What follows are the calculated distance to the site's neighbours and maximum gap near the Fermi level of 7 point defects in crystals that contain aluminium. The method was PBEsol, and the program was Quantum ESPRESSO.

<table>
<tr><th>crystal</th><th>crystal structure</th><th>defect</th><th>mean distance to neighbours (Å)</th><th>max. gap near the Fermi level (eV)</th></tr>
<tr><td>Rb2Al2As2O7</td><td>Imm2</td><td>7.14% N</td><td>1.8491</td><td>2.61</td></tr>
<tr><td>AlBiO3</td><td>R3c</td><td>25% Sn</td><td>2.0551</td><td>2.63</td></tr>
<tr><td>AlGa2P3</td><td>P3m1</td><td>25% Si</td><td>2.2853</td><td>0.44</td></tr>
<tr><td>AlInAsP</td><td>Pmm2</td><td>Zn-doped, cell of 24 atoms</td><td>2.3902</td><td>0.70</td></tr>
<tr><td>Al2CdSe4</td><td>spinel</td><td>3.12% As</td><td>2.5354</td><td>1.12</td></tr>
<tr><td>Al2InAs3</td><td>P3m1</td><td>Sn-doped, −1% biaxial strain in the (0001) plane, cell of 24 atoms</td><td>2.6422</td><td>0.27</td></tr>
<tr><td>Al4SbP3</td><td>Cm</td><td>Pb-doped, cell of 32 atoms</td><td>2.7218</td><td>0.41</td></tr>
</table>

There is a clear tendency here. The distance to the site's neighbours is usually smaller when the maximum gap near the Fermi level is larger. Compare Al2CdSe4 with 3.12% As with AlGa2P3 with 25% Si. The maximum gap near the Fermi level is 1.12 eV for Al2CdSe4 with 3.12% As and 0.44 eV for AlGa2P3 with 25% Si. The distance to the site's neighbours is 2.5354 Å for Al2CdSe4 with 3.12% As and 2.2853 Å for AlGa2P3 with 25% Si. So Al2CdSe4 with 3.12% As has the larger maximum gap near the Fermi level but the larger distance to the site's neighbours. Crystals that contain phosphorus number 3 here. They have a mean maximum gap near the Fermi level of 0.52 eV, while the others have one of 1.66 eV.